Crystals that contain oxygen: effective hole mass and band gap

The table lists the effective hole mass and band gap of 9 crystals that contain oxygen. All values were calculated with revPBE in Quantum ESPRESSO. A separate relaxation with PBEsol gave the crystal structures used here.

| crystal | structure | hole mass (mₑ) | band gap (eV) |
|---|---|---|---|
| TiSiO4 | Cmmm | 1.84 | 1.2 |
| YInSi2O7 | C2 | 2.51 | 3.9 |
| TiGeN2O | Cc | 1.97 | 2.7 |
| Sc2SO2 | P6_3/mmc | 0.92 | 2.1 |
| MgNb2O6 | P2/c | 3.22 | 0.6 |
| HfTiPb2O6 | P4/mmm | 0.45 | 1.7 |
| LaAl2BiO6 | I-42m | 1.26 | 2.7 |
| Y2Si2O7 | C2/m | 2.64 | 5.2 |
| SrTi2PbO6 | P4mm | 0.52 | 1.6 |

The effective hole mass is largest for MgNb2O6, at 3.22 mₑ. It is smallest for HfTiPb2O6, at 0.45 mₑ. We find no clear link between the band gap and the effective hole mass here. Among these crystals, 3 contain silicon. Their mean effective hole mass is 2.33 mₑ. For the rest it is 1.39 mₑ.